**Calculated elastic constant C13, minimum optical phonon frequency and elastic constant C33 for crystals of space group P4/mmm**

For 13 crystals of space group P4/mmm, the elastic constant C13, minimum optical phonon frequency and elastic constant C33 were calculated with PET-MAD-S 1.6+D3(BJ), using UPET. The results are given in the following table.

```
crystal     C13 (GPa)  min. optical phonon at Γ (cm⁻¹)  C33 (GPa)
YAlN2              88                             -322      374.1
Rb2MgZnF6          51                              100      138.9
Al2InF9            30                             -137      293.1
ScAl2F9            24                             -105      298.6
SrCa2SbN           21                               85      126.5
SrCa2AsN           18                               59      136.8
Rb2BaZnF6          16                             -183       94.7
CsKF2               9                              -49       61.5
Cs2CdCl2F2          8                               46       38.8
Rb4SrSe2F2          5                              -47       18.1
Rb2CdCl2F2          3                               52       25.7
Rb5PF2              2                               39       23.3
Na4SrSe2F2          2                              -26       12.1
```

For the 3 entries that contain aluminium, the mean elastic constant C13 comes to 47 GPa. The rest of the table averages 14 GPa. The data show that a higher elastic constant C33 is usually found alongside a higher elastic constant C13. Rb2MgZnF6 and ScAl2F9 do not follow the tendency. The elastic constant C13 is 51 GPa for Rb2MgZnF6 and 24 GPa for ScAl2F9, so higher for Rb2MgZnF6, while the elastic constant C33 of Rb2MgZnF6 (138.9 GPa) is lower than that of ScAl2F9 (298.6 GPa). A remark on the table that follows: imaginary phonon frequencies are recorded as negative numbers. Their presence means that the structure is unstable in the form considered.